## Films with (110) faces that contain lithium compared by mean nearest-neighbour distance, work function and density of states near the Fermi level

Calculations with PBE in VASP gave the mean nearest-neighbour distance, work function and density of states near the Fermi level of the 18 films with (110) faces that contain lithium in this table.

```
crystal            crystal structure                     film  mean nearest-neighbour distance (Å)  work function (eV)  DOS within 0.2 eV of the Fermi level (states/eV per atom)
LiPd2Sb(110)                 Heusler                    4.5 Å                                2.664                 3.9                                                      0.491
Li2PtSb(110)                   F-43m                    9.0 Å                                2.633                 4.0                                                      0.308
Li5Ga6In4Ru5(110)                  –  11 Å, In at the surface                                2.596                 4.2                                                      0.525
Li2GaPTe(110)                 P4/mmm                    7.7 Å                                2.550                 4.5                                                      0.410
LiGa2Ru(110)                       –  11 Å, Ga at the surface                                2.578                 4.2                                                      0.465
Ca2LiMg(110)                 Heusler                    8.4 Å                                3.335                 2.9                                                      0.988
Li5Ga6Ru5Si4(110)                  –  11 Å, Si at the surface                                2.533                 4.1                                                      0.434
Li5Ga6Ru5Ge4(110)                  –  11 Å, Ge at the surface                                2.586                 4.2                                                      0.549
Li3Mn2Ag5(110)                     –  11 Å, Mn at the surface                                2.736                 4.2                                                      0.501
LiMnNi(110)                        –   8 Å, Li at the surface                                2.466                 3.5                                                      0.706
Li2LuMg(110)                 Heusler                   10.0 Å                                2.988                 3.2                                                      0.974
Li(110)                          bcc                   12.1 Å                                2.917                 3.2                                                      0.515
LiAg2(110)                         –   7 Å, Ag at the surface                                2.644                 4.0                                                      0.334
LiMg2Ag(110)                 Heusler                    7.1 Å                                2.847                 3.8                                                      0.530
Li2Mg2Sc(110)                      –   9 Å, Sc at the surface                                2.953                 3.3                                                      1.016
Li3Y2Ag5(110)                      –   11 Å, Y at the surface                                2.745                 3.0                                                      0.694
Li2InAgO2(110)                     –   9 Å, Ag at the surface                                2.039                 4.3                                                      0.197
Li2Zn3CuN3(110)                    –  10 Å, Cu at the surface                                2.003                 4.6                                                      0.057
```

The highest density of states near the Fermi level belongs to Li2Mg2Sc(110), at 1.016 states/eV per atom, and the lowest density of states near the Fermi level to Li2Zn3CuN3(110), at 0.057 states/eV per atom. Crystals with a larger work function mostly have a lower density of states near the Fermi level. Li5Ga6Ru5Ge4(110) and LiPd2Sb(110) go against it. Although the work function of Li5Ga6Ru5Ge4(110) (4.2 eV) is larger than that of LiPd2Sb(110) (3.9 eV), its density of states near the Fermi level (0.549 states/eV per atom) is higher than the 0.491 states/eV per atom of LiPd2Sb(110). The 4 crystals that contain magnesium have a mean density of states near the Fermi level of 0.877 states/eV per atom, the others one of 0.442 states/eV per atom.